**Table of static permittivity and mean nearest-neighbour distance for crystals of two elements**

The data set covers 8 crystals of two elements. For each of them the static permittivity and mean nearest-neighbour distance were calculated in Quantum ESPRESSO 7.5 with LDA, and the results are listed in the table.

| crystal | structure | static relative permittivity | mean nearest-neighbour distance (Å) |
|---|---|---|---|
| LiBr | rock salt | 11.4 | 2.6547 |
| SrO | rock salt | 18.2 | 2.5328 |
| LiCl | rock salt | 10.3 | 2.4823 |
| SiS2 | I-42d | 8.2 | 2.1287 |
| BAs | zinc blende | 9.8 | 2.0557 |
| SiC | P6_3mc | 10.5 | 1.8708 |
| SiO2 | P3_221 | 4.8 | 1.6028 |
| BeO | P4_2/mnm | 6.6 | 1.5984 |

A larger mean nearest-neighbour distance mostly goes together with a higher static permittivity in this set, with some exceptions. An example that runs the other way is SiS2, whose mean nearest-neighbour distance of 2.1287 Å is larger than the 1.8708 Å of SiC, while its static permittivity, 8.2, is lower than the 10.5 found for SiC. Among the crystals listed, the largest mean nearest-neighbour distance belongs to LiBr (2.6547 Å) and the smallest mean nearest-neighbour distance to BeO (1.5984 Å).